## Crystals that contain chlorine: mean nearest-neighbour distance and band gap

For 12 crystals that contain chlorine, the mean nearest-neighbour distance and band gap were calculated with r2SCAN using the unnamed plane-wave code, and the results are given below.

```
crystal       structure  mean nearest-neighbour distance (Å)  band gap (eV)
ThCl4          I4_1/amd                               2.7310          4.194
Ca5Br8Cl2          P4/n                               2.9219          4.909
Cs4GeSnCl12        R-3m                               2.6711          2.834
ScCu2N2Cl         P-6m2                               2.0979          0.000
Sr2CuI2Cl4       I4/mmm                               2.5916          0.000
In2Ag2IBr2Cl       P4mm                               2.8570          1.422
In2Tl2IBr2Cl       P4mm                               3.2717          1.818
HgPb2Cl6         I4/mmm                               2.7404          1.092
ZrVN2Cl           I-4m2                               2.0607          0.000
Ag5PS4ICl            Pm                               2.3648          1.686
Ti2Pb2P3Cl3       P-6m2                               2.6314          0.000
Ta2Cl              C2/m                               2.6082          0.000
```

Crystals with a larger mean nearest-neighbour distance mostly have a larger band gap as well. In2Ag2IBr2Cl goes against this tendency: its mean nearest-neighbour distance is larger than that of Cs4GeSnCl12 (2.8570 Å against 2.6711 Å), yet its band gap is smaller (1.422 eV against 2.834 eV). Another exception is found for Ti2Pb2P3Cl3. With 2.6314 Å, its mean nearest-neighbour distance is larger than the 2.3648 Å of Ag5PS4ICl, but its band gap (0.000 eV) is smaller than that of Ag5PS4ICl (1.686 eV). With a mean nearest-neighbour distance of 2.6711 Å, Cs4GeSnCl12 is very close to Ti2Pb2P3Cl3 (2.6314 Å), but its band gap of 2.834 eV differs clearly from the 0.000 eV of Ti2Pb2P3Cl3.